Listed here are 13 crystals of space group P31m that contain oxygen with their lattice parameter a and shear modulus. The values come from calculations with MACE-MPA-0, run in MACE 0.3.16. Calculations of this kind do not show whether all of these crystals can be made, and some exist only on paper.

| crystal | a (Å) | shear modulus (GPa) |
|---|---|---|
| MgZn5O6 | 5.68 | 40.6 |
| CaZn5O6 | 5.85 | 32.1 |
| Na2SeO | 7.49 | 7.7 |
| Mg2Zn3CdO6 | 5.79 | 34.6 |
| Li3Al2GaO6 | 5.37 | 47.6 |
| Zn5BeO6 | 5.52 | 49.8 |
| Zn5CuO6 | 5.69 | 32.3 |
| Na2SO | 7.11 | 15.2 |
| MgZn2Cd3O6 | 5.95 | 27.7 |
| Na6Te5O | 8.21 | 5.6 |
| MgZn3Cd2O6 | 5.90 | 29.7 |
| Mg2Zn9SnO12 | 5.75 | 24.6 |
| Na2TeO | 7.87 | 9.3 |

In most cases, a crystal whose shear modulus is higher has a smaller lattice parameter a. Against the trend, CaZn5O6 combines a higher shear modulus than Mg2Zn9SnO12 (32.1 GPa versus 24.6 GPa) with a larger lattice parameter a (5.85 Å versus 5.75 Å).

Down one group of the periodic table, with only one element changed, the shear modulus does not change in one direction: Na2SO 15.2 GPa, Na2SeO 7.7 GPa, Na2TeO 9.3 GPa. Split by whether they contain sodium, the crystals give mean shear moduli of 9.4 GPa for the 4 that do and 35.4 GPa for the others.